The 10 crystals that contain zinc below are listed with their density, lattice thermal conductivity at 300 K and mean nearest-neighbour distance, computed by PET-MAD-S 1.6 in UPET. The mean atomic mass is fixed by the formula and does not depend on the calculations.

| crystal | structure | mean atomic mass (u) | density (g/cm³) | lattice thermal conductivity at 300 K (W/(m K)) | mean nearest-neighbour distance (Å) |
|---|---|---|---|---|---|
| ZnAs | Pbca | 70 | 6.00 | 3.37 | 2.445 |
| ZnCdSe2 | Pmn2_1 | 84 | 5.45 | 5.15 | 2.498 |
| ZnCd2SeS2 | I-4m2 | 72 | 4.93 | 5.81 | 2.473 |
| ZnCd2S3 | P3m1 | 64 | 4.58 | 7.31 | 2.435 |
| Cu2ZnSnS4 | I-42m | 55 | 4.59 | 7.64 | 2.322 |
| ZnCdSeS | Pmm2 | 72 | 5.01 | 9.17 | 2.437 |
| MgZnO2 | P4/mmm | 30 | 5.31 | 17.74 | 2.118 |
| Mg3ZnS4 | P-43m | 33 | 2.53 | 20.70 | 2.390 |
| Zn4S3O | P6_3mc | 47 | 4.47 | 22.00 | 2.119 |
| ZnBeS2 | R3m | 35 | 3.39 | 28.80 | 2.161 |

Crystals with a higher lattice thermal conductivity at 300 K tend to have a smaller mean nearest-neighbour distance. The trend does not hold for ZnBeS2 relative to MgZnO2: lattice thermal conductivity at 300 K 28.80 W/(m K) against 17.74 W/(m K), mean nearest-neighbour distance 2.161 Å against 2.118 Å. The crystal with the higher lattice thermal conductivity at 300 K thus has the larger mean nearest-neighbour distance. The lattice thermal conductivity at 300 K is highest for ZnBeS2 and lowest for ZnAs, at 28.80 W/(m K) and 3.37 W/(m K) respectively.